**Crystals of space group Pm that contain sulfur: band gaps**

Here we list band gaps for 7 crystals of space group Pm that contain sulfur. The calculations used PBE+D3 and were run in PySCF. Before these calculations, all structures had been relaxed with PBE. The column for mean atomic mass is taken from the formula. No calculation was needed for it.

```json
[
  {"crystal": "Cd3HgSeS3", "band gap (eV)": 0.5, "mean atomic mass (u)": 89.12},
  {"crystal": "Cd3HgSe3S", "band gap (eV)": 0.2, "mean atomic mass (u)": 100.85},
  {"crystal": "Cd4Te2SeS", "band gap (eV)": 0.3, "mean atomic mass (u)": 101.98},
  {"crystal": "Cd3HgS4", "band gap (eV)": 0.6, "mean atomic mass (u)": 83.26},
  {"crystal": "Zn4Te2SeS", "band gap (eV)": 0.4, "mean atomic mass (u)": 78.47},
  {"crystal": "Hg4Te2SeS", "band gap (eV)": 0.0, "mean atomic mass (u)": 146.07},
  {"crystal": "Cd3HgSe2S2", "band gap (eV)": 0.3, "mean atomic mass (u)": 94.99}
]
```

Sorting by mean atomic mass roughly reverses the order by band gap. Crystals with a higher mean atomic mass mostly have a smaller band gap. Compare Cd3HgSeS3 and Zn4Te2SeS. Cd3HgSeS3 has the higher mean atomic mass, 89.12 u against 78.47 u. But its band gap is larger, 0.5 eV against 0.4 eV.

Going down the group for one element, the band gap falls without a break: Zn4Te2SeS 0.4 eV, Cd4Te2SeS 0.3 eV, Hg4Te2SeS 0.0 eV. The 3 crystals that contain tellurium have a mean band gap of 0.2 eV. The others have a mean of 0.4 eV.

Some of these crystals exist only on paper. The calculations do not show which ones can be made.